**Elemental crystals, calculated Fermi velocity, density of states near the Fermi level and mean nearest-neighbour distance**

The table below lists the Fermi velocity, density of states near the Fermi level and mean nearest-neighbour distance of 10 elemental crystals, calculated with optB86b-vdW in VASP.

| crystal | mean Fermi velocity (×10⁵ m/s) | DOS within 0.2 eV of the Fermi level (states/eV per atom) | mean nearest-neighbour distance (Å) |
|---|---|---|---|
| Hf (bcc) | 4.02 | 1.804 | 3.04 |
| Nb (fcc) | 4.84 | 1.547 | 2.97 |
| Co (bcc) | 3.10 | 1.521 | 2.41 |
| Ta (fcc) | 5.63 | 1.217 | 2.97 |
| Hf (hcp) | 3.58 | 0.792 | 3.11 |
| Sn (Pm-3m) | 13.09 | 0.583 | 3.06 |
| Se (Pm-3m) | 15.72 | 0.506 | 2.82 |
| Se (Pbam) | 9.66 | 0.494 | 2.48 |
| Sn (I4_1/amd) | 12.54 | 0.485 | 3.05 |
| Ag (P6_3/mmc) | 13.66 | 0.276 | 2.89 |

The largest mean nearest-neighbour distance belongs to Hf (hcp), at 3.11 Å. The smallest belongs to Co, at 2.41 Å. The mean nearest-neighbour distance does not follow the density of states near the Fermi level in any clear way in this set. Although the density of states near the Fermi level of Se (Pbam) (0.494 states/eV per atom) is close to that of Sn (I4_1/amd) (0.485 states/eV per atom), their mean nearest-neighbour distance differs clearly, 2.48 Å for Se (Pbam) and 3.05 Å for Sn (I4_1/amd).